### Calculated minimum direct gap and electron affinity for a set of films that contain sulfur

PySCF calculations with LDA give the minimum direct gap and electron affinity of the 8 films that contain sulfur listed here. Structures were relaxed beforehand with r2SCAN.

```
crystal,crystal structure,film,minimum direct gap (eV),electron affinity (eV)
KInS2(11-20),R-3m,3.9 Å,2.53,2.920
K4HfCS6(010),Imm2,5.7 Å,1.97,2.147
Cd3SeS2(110),Cmc2_1,6.3 Å,1.85,4.305
Pb2SeS(100),P4/nmm,4.2 Å,1.61,3.599
KBiS2(11-20),R-3m,10.2 Å,1.04,3.423
HfSnS4(110),Imma,10.3 Å,0.97,5.448
In4CdSb4S(11-20),R3m,6.8 Å,0.64,4.482
Ag2S(100),P4_32_12,4.5 Å,0.43,4.804
```

Where the minimum direct gap is larger, the electron affinity is usually smaller. An exception is Cd3SeS2(110): its minimum direct gap is larger than that of KBiS2(11-20) (1.85 eV against 1.04 eV), yet its electron affinity is larger (4.305 eV against 3.423 eV).